For this numerical experiment the formation energy and lattice parameter c of 10 crystals of space group P-62m that contain copper were calculated with SevenNet-l3i5, using SevenNet 0.13.0, and the results are collected in the following table.

| crystal | formation energy (eV/atom) | c (Å) |
|---|---|---|
| FeCuP | -0.10 | 3.534 |
| CuRhP | -0.29 | 3.670 |
| ZrCuP | -0.85 | 3.803 |
| Zr3Cu4Si2 | -0.53 | 3.999 |
| YAlCu | -0.48 | 4.031 |
| Zr3CuPd3Si2 | -0.82 | 4.045 |
| Zr3Cu3PdSi2 | -0.62 | 4.107 |
| Zr3Cu4Pb2 | -0.06 | 4.280 |
| Zr3Cu3AuPb2 | -0.14 | 4.493 |
| K5CuSe3 | -0.91 | 4.888 |

- The lattice parameter c spans a range from 3.534 Å for FeCuP up to 4.888 Å for K5CuSe3.
- Comparing the lattice parameter c with the formation energy, we find no consistent pattern in these data.
- The 3 crystals that contain phosphorus have a mean lattice parameter c of 3.669 Å, while the remaining crystals average 4.263 Å.